This section reports the transverse speed of sound, Young's modulus, volume per atom and minimum direct gap of 11 crystals that contain aluminium. The values were computed at the r2SCAN level using GPAW.

| crystal | structure | transverse speed of sound (km/s) | Young's modulus (GPa) | volume per atom (Å³) | minimum direct gap (eV) |
|---|---|---|---|---|---|
| AlN | NiAs type | 6.95 | 467.66 | 8.46 | 5.9 |
| Al3GaH12 | R-3m | 4.79 | 76.50 | 11.67 | 3.7 |
| Al2AsP | Pmn2_1 | 3.97 | 120.96 | 21.73 | 1.8 |
| Al4SbP3 | P-43m | 3.91 | 114.50 | 22.56 | 0.9 |
| AlGa2SbP2 | P3m1 | 3.30 | 113.90 | 23.15 | 0.3 |
| Al4SbAs3 | P-43m | 3.26 | 103.11 | 24.47 | 1.1 |
| AlGaSbP | Pmm2 | 3.14 | 104.06 | 24.55 | 0.8 |
| Al3CuAs2Te2 | P-4m2 | 2.75 | 87.70 | 25.07 | 1.1 |
| Al2SbAs | P-4m2 | 3.08 | 95.21 | 26.03 | 1.1 |
| AlIn2As3 | P3m1 | 2.58 | 85.26 | 26.48 | 0.7 |
| GaAlSb2 | P-4m2 | 2.64 | 84.09 | 29.10 | 0.9 |

The transverse speed of sound ranges from 2.58 km/s for AlIn2As3 to 6.95 km/s for AlN. The volume per atom and the transverse speed of sound tend to move in opposite directions. Al2SbAs and Al3CuAs2Te2 run against this tendency. Al2SbAs has the larger volume per atom (26.03 Å³ against 25.07 Å³), yet its transverse speed of sound is higher (3.08 km/s against 2.75 km/s).